## Data on effective electron mass, band gap and effective hole mass for crystals of three elements

The table below holds the effective electron mass, band gap and effective hole mass of 6 crystals of three elements, obtained from PBEsol+D3(BJ) calculations performed in GPAW. Prior relaxation of the structures used PBE+D3(BJ).

```
crystal   structure  electron mass (mₑ)  band gap (eV)  hole mass (mₑ)
In2SeS       P6_3mc                0.09          0.470           0.172
Ga3InS4        P3m1                0.17          1.139           0.340
Sn4Se3S5       P3m1                0.31          0.504           0.509
Li4I3Cl        P3m1                0.38          4.232           1.075
ZnSnO2         P4mm                0.33          1.392           1.231
Rb5PBr2      P4/mmm                0.24          0.427           1.940
```

Crystals with a larger effective electron mass tend to have a larger band gap as well. Compared with Ga3InS4, Sn4Se3S5 has a larger effective electron mass, 0.31 mₑ against 0.17 mₑ, and nevertheless a smaller band gap, 0.504 eV against 1.139 eV. The largest band gap belongs to Li4I3Cl (4.232 eV), the smallest to Rb5PBr2 (0.427 eV).